Comparison of densities of states near the Fermi level across crystals that contain silicon

For 9 crystals that contain silicon, we calculated the densities of states near the Fermi level with RPBE in GPAW, and the results are collected below. The crystal structures were relaxed beforehand with PBE. The column for mean atomic mass is derived from the formula alone and is not a calculated result.

<table>
<tr><th>crystal</th><th>mean atomic mass (u)</th><th>DOS within 0.2 eV of the Fermi level (states/eV per atom)</th></tr>
<tr><td>HfSiTe (P4/nmm)</td><td>111.4</td><td>0.240</td></tr>
<tr><td>Si3GeC2 (P3m1)</td><td>30.2</td><td>0.248</td></tr>
<tr><td>ZrHfSi2 (P2_1/m)</td><td>81.5</td><td>0.252</td></tr>
<tr><td>ZrTiSi2 (Pmn2_1)</td><td>48.8</td><td>0.296</td></tr>
<tr><td>MnCo2Si (Heusler)</td><td>50.2</td><td>0.312</td></tr>
<tr><td>TiVSi3Ge (C2)</td><td>42.6</td><td>0.344</td></tr>
<tr><td>Ta2ZnSi (Pmmm)</td><td>113.8</td><td>0.455</td></tr>
<tr><td>Co2RuSi6 (Immm)</td><td>43.0</td><td>0.459</td></tr>
<tr><td>Cr3FeSi4 (R3)</td><td>40.5</td><td>0.704</td></tr>
</table>

The table shows no clear relationship between the density of states near the Fermi level and the mean atomic mass. The density of states near the Fermi level of Ta2ZnSi and of Co2RuSi6 is nearly identical, at 0.455 states/eV per atom and 0.459 states/eV per atom, yet the mean atomic mass is 113.8 u for Ta2ZnSi and 43.0 u for Co2RuSi6.